Results for crystals of space group Cmcm: volume per atom and maximum atomic spin moment

Calculations with PBE, run in VASP, provide the volume per atom and maximum atomic spin moment of the 10 crystals of space group Cmcm below. The mean atomic mass does not come from the calculations. It follows from the formula.

```
crystal    volume per atom (Å³)  max. spin moment of an atom (μB)  mean atomic mass (u)
Mn2CrPC                   10.55                              2.00                    41
Ta2FeWB3                  10.92                              0.00                    91
CdIrO3                    11.79                              0.43                    71
Nb3Co4B7                   9.36                              0.14                    42
BaTl6Ni3                  24.22                              0.00                   154
CoSO4                     11.56                              2.64                    26
LuNiAs                    17.36                              0.00                   103
Lu3Cr2Ge3                 19.55                              2.76                   106
Ba4Ni5P5                  20.11                              0.00                    71
BaFe3Pb6                  26.64                              2.51                   155
```

The volume per atom ranges from 9.36 Å³ for Nb3Co4B7 to 26.64 Å³ for BaFe3Pb6. A larger volume per atom generally goes along with a higher mean atomic mass in this table, although the trend is not strict. Against the trend, the mean atomic mass of CoSO4 is lower than that of Nb3Co4B7, 26 u against 42 u, although its volume per atom is larger, 11.56 Å³ against 9.36 Å³. Another exception appears with LuNiAs and Ba4Ni5P5. Although Ba4Ni5P5 has the larger volume per atom, 20.11 Å³ compared with 17.36 Å³ for LuNiAs, its mean atomic mass of 71 u is lower than that of LuNiAs, which is 103 u. Among the crystals that contain barium, 3 in number, the volume per atom averages 23.66 Å³. Among the rest it averages 13.01 Å³.

The volumes that PBE gives usually exceed the measured ones slightly, so the densities fall slightly short.